Crystals that contain silver compared by mean nearest-neighbour distance and density of states near the Fermi level

Listed here are 15 crystals that contain silver with their mean nearest-neighbour distance and density of states near the Fermi level, all calculated at the r2SCAN+D3(BJ)-ATM level using the unnamed code.

| crystal | structure | mean nearest-neighbour distance (Å) | DOS within 0.2 eV of the Fermi level (states/eV per atom) |
|---|---|---|---|
| InAgTeO | P3m1 | 2.372 | 0.4 |
| SrAgO2 | P4/mmm | 2.241 | 0.2 |
| ZnAg | CsCl type | 2.710 | 0.2 |
| In4Ag3 | I4/mmm | 2.991 | 0.3 |
| Ag3Sn | Pmmn | 2.939 | 0.3 |
| Cu2Ag3 | P4/nmm | 2.660 | 0.3 |
| InCu2Ag | P-6m2 | 2.522 | 0.3 |
| Ag5Sn | R32 | 2.928 | 0.3 |
| AlAg7 | Fm-3m | 2.873 | 0.2 |
| Cu2AgSn | P-6m2 | 2.529 | 0.4 |
| AlAgTe2 | Amm2 | 2.757 | 0.2 |
| Th2Ag | I4/mcm | 3.101 | 1.2 |
| AlCu2Ag | P-6m2 | 2.444 | 0.3 |
| YAgTeO | P3m1 | 2.381 | 0.2 |
| Zn3Ag3Ge2 | Pmm2 | 2.770 | 0.3 |

We see no obvious link between density of states near the Fermi level and mean nearest-neighbour distance in this set.